### Table of elastic constant C12, elastic constant C44, Young's modulus and Poisson's ratio for crystals of three elements

Below are 10 crystals of three elements. For each, the elastic constant C12, elastic constant C44, Young's modulus and Poisson's ratio are given. The values come from PET-OMAD-S calculations in UPET 0.3.1.

```
crystal   structure  C12 (GPa)  C44 (GPa)  Young's modulus (GPa)  Poisson's ratio
GeSnSe2      P4/mmm      71.99      14.02                   70.8           0.3124
MgHgSe2       P-4m2      32.01      19.88                   36.6           0.3717
Cd5Se4S       I-4m2      33.34      21.73                   41.0           0.3706
CuAsS2         P3m1      69.40      23.11                   74.3           0.3625
ZnCdSe2       P-4m2      29.13      29.15                   56.5           0.3318
CaNi2Ge2     I4/mmm      35.15      45.33                   99.2           0.3229
Si2GeSn       P-4m2      28.16      46.23                   92.2           0.2664
CuBTe2        I-42d      58.63      53.45                  104.4           0.2771
TiNbIr6       P-6m2     221.09     147.11                  425.1           0.2782
Si5CN8        F-43m     186.30     171.98                  451.3           0.2598
```

The Poisson's ratio is highest for MgHgSe2, 0.3717, and lowest for Si5CN8, 0.2598. There is a negative tendency. Where the Young's modulus is higher, the Poisson's ratio is mostly lower. Not every pair fits. For TiNbIr6 the Young's modulus is 425.1 GPa and the Poisson's ratio is 0.2782. For Si2GeSn they are 92.2 GPa and 0.2664. The Poisson's ratio of TiNbIr6 is higher, although its Young's modulus is higher. Of the crystals listed, 4 contain selenium. Mean Poisson's ratio: 0.3466. Mean for the remainder: 0.2945.